The band gap and ionisation energy of 9 films with (010) faces are shown below. They were computed with Quantum ESPRESSO 7.5 at the HSE06 level. Before the calculations, all structures were relaxed with r2SCAN.

| crystal | crystal structure | film | band gap (eV) | ionisation energy (eV) |
|---|---|---|---|---|
| CsCN(010) | Amm2 | 17.2 Å | 5.8 | 6.762 |
| Sr2PdO3(010) | Immm | 6.0 Å | 0.5 | 3.952 |
| YScO3(010) | P2_1/m | 5.6 Å | 4.2 | 5.364 |
| La3SiI5(010) | P-1 | 8.7 Å | 1.0 | 4.220 |
| CaC2(010) | C2/c | 8.2 Å | 3.4 | 6.210 |
| Sr3P4(010) | Fdd2 | 8.6 Å | 1.7 | 3.497 |
| TiSiO4(010) | Cmmm | 12.6 Å | 2.6 | 8.774 |
| TiO2(010) | Pbca | 4.6 Å | 5.0 | 9.247 |
| NaHS(010) | P2_1/m | 9.0 Å | 4.2 | 6.143 |

Among these crystals, the ionisation energy is highest for TiO2(010) and lowest for Sr3P4(010). The values are 9.247 eV and 3.497 eV. The table shows a tendency. The higher the ionisation energy, the larger the band gap, in most cases. Compare TiSiO4(010) and YScO3(010). The ionisation energy is 8.774 eV for TiSiO4(010) and 5.364 eV for YScO3(010). The band gap is 2.6 eV for TiSiO4(010) and 4.2 eV for YScO3(010). So TiSiO4(010) has the higher ionisation energy but the smaller band gap.